For 8 crystals of space group Pmmm that contain aluminium, the density, formation energy and lattice parameter a were calculated with PBEsol in Quantum ESPRESSO 7.5 and are given in the table. The mean atomic mass column is derived from the formula, not from the calculations.

| crystal | density (g/cm³) | mean atomic mass (u) | formation energy (eV/atom) | a (Å) |
|---|---|---|---|---|
| Al7Co | 3.494 | 30.98 | -0.10 | 2.805 |
| TiTaAl2 | 7.336 | 70.70 | -0.33 | 2.811 |
| Cr3AlB4 | 5.516 | 28.28 | -0.49 | 2.903 |
| Al4CoNi2Ru | 6.657 | 48.16 | -0.65 | 2.947 |
| TiAlCoPt | 10.138 | 82.22 | -0.68 | 3.505 |
| AlIn3P4 | 5.197 | 61.92 | 0.09 | 3.680 |
| AlIn3As4 | 6.328 | 83.89 | 0.05 | 3.797 |
| AlIn3Sb4 | 6.868 | 107.31 | 0.08 | 3.929 |

The lattice parameter a ranges from 2.805 Å for Al7Co to 3.929 Å for AlIn3Sb4. In general, the mean atomic mass is higher where the lattice parameter a is larger. Al4CoNi2Ru and TiTaAl2 are one exception to this tendency: Al4CoNi2Ru has the larger lattice parameter a (2.947 Å against 2.811 Å), yet its mean atomic mass is lower (48.16 u against 70.70 u). The lattice parameter a grows steadily along AlIn3P4 3.680 Å, AlIn3As4 3.797 Å, AlIn3Sb4 3.929 Å, where one element moves down its group.